Below are CHGNet 0.3.0 values of elastic constant C33 and maximum zone-centre phonon frequency without LO shift for 11 crystals of space group P4/mmm, all calculated with the chgnet package.

```
crystal    C33 (GPa)  max. phonon at Γ, no LO shift (cm⁻¹)
MoTeO6           453                                912.58
LaHf2CuO6        302                                733.30
SrTiFe2O6        322                                723.18
KLaSn2O6         248                                653.73
Ba2NbFeO6        176                                643.67
La2TiNiO6        262                                635.62
Sr2MnSnO6        224                                611.01
BaCaMn2O6        169                                396.09
BaHfSO2          137                                341.02
ZnSnPF           174                                303.44
CoSnPF           176                                251.11
```

The highest elastic constant C33 in the table belongs to MoTeO6 (453 GPa), the lowest elastic constant C33 to BaHfSO2 (137 GPa). The elastic constant C33 is usually higher where the maximum zone-centre phonon frequency without LO shift is higher.

BaCaMn2O6 runs against this trend: its maximum zone-centre phonon frequency without LO shift is higher than that of CoSnPF (396.09 cm⁻¹ against 251.11 cm⁻¹), yet its elastic constant C33 is lower (169 GPa against 176 GPa). Grouping the crystals by whether they contain barium gives a mean elastic constant C33 of 161 GPa for the 3 that do and 270 GPa for the others.